# Calculated electron–phonon coupling constant, mean nearest-neighbour distance and product of resistivity and mean free path for crystals that contain zirconium

Here we have 13 crystals that contain zirconium, and for each one the electron–phonon coupling constant, mean nearest-neighbour distance and product of resistivity and mean free path were calculated with PBEsol, using the unnamed plane-wave code.

| crystal | electron–phonon coupling λ | mean nearest-neighbour distance (Å) | resistivity × mean free path (×10⁻¹⁶ Ω m²) |
|---|---|---|---|
| ZrTiSi4 (Amm2) | 0.17 | 2.53 | 29.28 |
| ZrSi2 (Fddd) | 0.36 | 2.64 | 12.89 |
| ZrHfN2 (R-3m) | 0.68 | 2.25 | 7.33 |
| ZrGa3 (I4/mmm) | 0.28 | 2.73 | 15.19 |
| ZrTiSi (P4/nmm) | 0.42 | 2.69 | 12.00 |
| Zr2Ga (I4/mcm) | 0.52 | 2.80 | 12.02 |
| ZrTa2NbSi2 (Fmm2) | 0.43 | 2.62 | 13.18 |
| ScZr3 (Cu3Au type) | 1.19 | 3.16 | 8.20 |
| ZrHfN2 (P-6m2) | 0.35 | 2.26 | 13.25 |
| ZrTi2N3 (I4/mmm) | 0.81 | 2.09 | 7.86 |
| ZrNbC2 (P4/mmm) | 0.63 | 2.27 | 10.13 |
| ZrTiC (R3m) | 0.27 | 2.17 | 14.93 |
| ZrNi4Sn (F-43m) | 0.51 | 2.55 | 15.70 |

- If you run down the column, ZrTiSi4 has the largest product of resistivity and mean free path at 29.28 ×10⁻¹⁶ Ω m², and ZrHfN2 (R-3m) has the smallest at 7.33 ×10⁻¹⁶ Ω m².
- Looking across the table, a larger product of resistivity and mean free path tends to come with a smaller electron–phonon coupling constant.
- Compare ZrNi4Sn with ZrSi2. The product of resistivity and mean free path is larger for ZrNi4Sn (15.70 ×10⁻¹⁶ Ω m² against 12.89 ×10⁻¹⁶ Ω m²), but the electron–phonon coupling constant of ZrNi4Sn is larger (0.51 against 0.36).